### Crystals of space group Cm and their calculated band gap and density

What you see in the table are the band gap and density of 15 crystals of space group Cm, calculated with LDA using CP2K. The mean atomic mass is not a calculated result. It follows directly from the formula.

```
crystal      band gap (eV)  mean atomic mass (u)  density (g/cm³)
B2SbN                 0.00                 39.35              5.3
AlGa2InS6             1.44                 47.36              4.0
Zn2CdO3               0.16                 48.53              6.3
Al2In2AsN3            0.00                 50.07              5.6
Al2Ga4As3P3           1.07                 54.21              4.3
Mg4TeSe3              1.78                 57.72              3.5
Zn5Se2S3              1.46                 58.10              4.8
Si7GeSn4              0.00                 62.01              4.3
Ga2Se3S2              0.88                 62.93              4.7
Sn4SeS7               0.76                 64.85              4.9
Ga4As3P               0.68                 66.83              5.2
Sn3Se4S2              0.37                 81.79              5.8
GaIn4BSb6             0.00                105.86              5.9
Cd4Te3S               0.27                108.06              5.8
GaSn11                0.00                114.63              7.5
```

Of all the crystals here, GaSn11 has the highest density, at 7.5 g/cm³, and Mg4TeSe3 has the lowest, at 3.5 g/cm³. Roughly speaking, the crystals with the larger band gap are the ones with the lower density, though there are exceptions. One pair that breaks the pattern is Sn3Se4S2 and Si7GeSn4. The band gap of Sn3Se4S2 is 0.37 eV and that of Si7GeSn4 is 0.00 eV, yet the density of Sn3Se4S2, 5.8 g/cm³, is higher than the 4.3 g/cm³ of Si7GeSn4. As a rule, band gaps from LDA are smaller than measured ones.